## Band gaps of crystals that contain silicon

The values below are calculated with HSEsol in VASP and cover the band gaps of 8 crystals that contain silicon. We use crystal structures that were previously relaxed with PBEsol. The mean atomic mass is fixed by the formula and needs no calculation.

```
crystal    structure  band gap (eV)  mean atomic mass (u)
SiCO4          F-43m            7.6                 17.35
ZrSi2O6         C222            6.7                 27.04
ZrSiO4         F-43m            6.5                 30.55
Sc2SiGeO7         Cm            6.5                 27.51
CaCoSi2O6       C2/c            4.2                 25.12
SiGe2Sn        P-4m2            0.6                 73.01
SiSe2           Pa-3            0.0                 62.01
IrSi           P2_13            0.0                110.15
```

The mean atomic mass and the band gap run in opposite directions, with a higher mean atomic mass generally going with a smaller band gap. The tendency does not hold for ZrSiO4 and CaCoSi2O6. With a mean atomic mass of 30.55 u, ZrSiO4 exceeds CaCoSi2O6 (25.12 u) in this respect, but its band gap of 6.5 eV is larger than that of CaCoSi2O6, which is 4.2 eV. Separating the 5 crystals that contain oxygen from the rest gives mean values of band gap of 6.3 eV and 0.2 eV, respectively.